## Calculated volume per atom, formation energy and density for crystals that contain vanadium

The volume per atom, formation energy and density in the following table were computed in the unnamed code with PBE+D3(BJ), for 15 crystals that contain vanadium. The mean atomic mass needs no calculation of this kind, since it follows from the formula of each crystal.

| crystal | volume per atom (Å³) | formation energy (eV/atom) | density (g/cm³) | mean atomic mass (u) |
|---|---|---|---|---|
| VSnTe4 (P3m1) | 27.66 | -0.135 | 6.80 | 113.3 |
| VGaTe4 (P2/m) | 25.58 | -0.172 | 6.83 | 105.2 |
| Zr3VSe7S (P3m1) | 22.55 | -1.184 | 5.58 | 75.8 |
| VMoTe2S2 (P3m1) | 20.40 | -0.606 | 6.33 | 77.7 |
| Nb3VSe8 (P3m1) | 20.28 | -0.814 | 6.56 | 80.1 |
| VMoSe3S (P3m1) | 18.81 | -0.765 | 6.12 | 69.3 |
| Ta3VSeS7 (P3m1) | 18.10 | -1.080 | 6.86 | 74.8 |
| VSeS (P3m1) | 17.39 | -0.840 | 5.16 | 54.0 |
| V2W2SeS7 (Pm) | 17.27 | -0.923 | 6.19 | 64.4 |
| VMo3S8 (Imm2) | 16.98 | -1.008 | 4.85 | 49.6 |
| VReMo2S8 (P-6m2) | 16.98 | -0.860 | 5.59 | 57.1 |
| VBiC2 (P6_3mc) | 16.57 | 0.918 | 7.11 | 71.0 |
| V3ReS8 (Pmm2) | 16.47 | -0.972 | 5.00 | 49.6 |
| VWMo2S6O2 (Cm) | 16.13 | -1.191 | 5.59 | 54.3 |
| LiV2O5 (Pmmn) | 11.66 | -2.323 | 3.36 | 23.6 |

There is a general tendency for the density and the mean atomic mass to rise together, though not in every case. This does not hold for V2W2SeS7 and Zr3VSe7S. Although V2W2SeS7 has a higher density, 6.19 g/cm³ against 5.58 g/cm³, its mean atomic mass of 64.4 u is lower than the 75.8 u of Zr3VSe7S. It might seem that Zr3VSe7S, with the heavier atoms, should be denser than V2W2SeS7. It is less dense, though, because its atoms take up more room, at 22.55 Å³ per atom compared with 17.27 Å³. VSnTe4 and Ta3VSeS7 have nearly the same density (6.80 g/cm³ and 6.86 g/cm³), but clearly different mean atomic masses: 113.3 u against 74.8 u.